For 7 films that contain silicon we give the electron affinity, band gap and ionisation energy. All values were computed with r2SCAN+D3(BJ) using VASP. All structures were first relaxed using r2SCAN.

\begin{tabular}{lrrrrr}
\hline
crystal & crystal structure & film & electron affinity (eV) & band gap (eV) & ionisation energy (eV) \\
\hline
Li2SiO3(110) & Cmc2\_1 & 9.3 Å & 1.04 & 4.94 & 5.978 \\
SiO2(0001) & P3\_221 & 10.9 Å & 4.24 & 4.45 & 8.691 \\
SiGeO4(001) & P-42\_1m & 11.2 Å & 5.03 & 1.65 & 6.684 \\
SiGe3(010) & Imm2 & 6.5 Å, H-capped & 3.51 & 1.13 & 4.634 \\
Mg2Si(110) & antifluorite & 11.2 Å & 3.48 & 0.61 & 4.082 \\
Cu2SiO4(101) & I-42m & 3.9 Å & 6.67 & 0.31 & 6.982 \\
NaAlSi(100) & P4/nmm & 12.3 Å & 3.27 & 0.17 & 3.440 \\
\hline
\end{tabular}

There is a general tendency for the electron affinity to increase with the ionisation energy. Compare Li2SiO3(110) with Mg2Si(110): the ionisation energy is 5.978 eV and 4.082 eV respectively, so Li2SiO3(110) has the higher ionisation energy, yet its electron affinity is smaller (1.04 eV against 3.48 eV).